Included here are 10 nitrogen-doped crystals, each with its maximum atomic spin moment and gap between filled and empty levels. The calculations were carried out in SIESTA at the PBE level.

```
crystal    crystal structure                                                            defect  max. spin moment of an atom (μB)  gap between filled and empty levels (eV)
ZnO                 wurtzite                                         N-doped, cell of 36 atoms                              0.36                                       0.0
WO3                   P4/nmm                                         N-doped, cell of 32 atoms                              0.54                                       0.0
CdHClO                P6_3mc                                         N-doped, cell of 32 atoms                              0.56                                       0.0
KTaO3                 P4/mmm  N-doped, −1% biaxial strain in the (001) plane, cell of 30 atoms                              0.59                                       0.3
MgZn2O3               P6_3mc                                         N-doped, cell of 36 atoms                              0.60                                       0.0
TaNbAl2O8                 Cm                                         N-doped, cell of 36 atoms                              0.69                                       0.5
ZrHfSi2O8                I-4                                         N-doped, cell of 24 atoms                              0.74                                       1.1
Ta2O5                   Cmmm                                         N-doped, cell of 28 atoms                              0.77                                       0.6
NbBiO4                  Pnna                                         N-doped, cell of 48 atoms                              0.79                                       0.7
SiO2                      C2                                         N-doped, cell of 24 atoms                              0.82                                       0.8
```

Sorting the table by maximum atomic spin moment shows that the gap between filled and empty levels is mostly larger where the maximum atomic spin moment is larger, though not in every case. N-doped NbBiO4 and N-doped ZrHfSi2O8 go against this tendency. The maximum atomic spin moment of N-doped NbBiO4 is larger (0.79 μB compared with 0.74 μB), but its gap between filled and empty levels, at 0.7 eV, is smaller than the 1.1 eV of N-doped ZrHfSi2O8.